### Calculated mean nearest-neighbour distance and surface energy of films that contain sodium

The mean nearest-neighbour distance and surface energy reported here for 10 films that contain sodium are calculated values. I obtained them with PET-MAD-S 1.6+D3(BJ), as implemented in UPET 0.3.1, and list them in the table.

| crystal | crystal structure | film | mean nearest-neighbour distance (Å) | surface energy (J/m²) |
|---|---|---|---|---|
| Na6BiSb(11-20) | P-6m2 | 8.0 Å | 3.0373 | 0.5 |
| NaBr(001) | rock salt | 5.9 Å | 2.9104 | 0.3 |
| NaBiS2(010) | Fdd2 | 8.7 Å | 2.6533 | 0.5 |
| Na4ZnCdS4(001) | I222 | 10.9 Å | 2.5457 | 0.5 |
| Na3Li3I2Cl4(110) | P2/m | 10.4 Å | 2.4660 | 0.4 |
| NaS(11-20) | P6_3/mmc | 11.1 Å | 2.4618 | 0.6 |
| NaF(001) | rock salt | 9.3 Å | 2.2807 | 0.5 |
| NaSnN(11-20) | P6_3mc | 10.0 Å | 2.1778 | 1.0 |
| NaLi2Sc3N3Cl3(010) | Cm | 10.0 Å | 2.1687 | 1.4 |
| Na2PdC2(11-20) | P-3m1 | 8.9 Å | 1.8911 | 0.6 |

I find the largest mean nearest-neighbour distance for Na6BiSb(11-20) (3.0373 Å) and the smallest mean nearest-neighbour distance for Na2PdC2(11-20) (1.8911 Å). The mean nearest-neighbour distance and the surface energy broadly run against each other in this table. A larger mean nearest-neighbour distance usually comes with a lower surface energy. The trend breaks down for Na6BiSb(11-20) relative to Na3Li3I2Cl4(110). Its mean nearest-neighbour distance is larger, at 3.0373 Å against 2.4660 Å, but its surface energy is higher, at 0.5 J/m² against 0.4 J/m².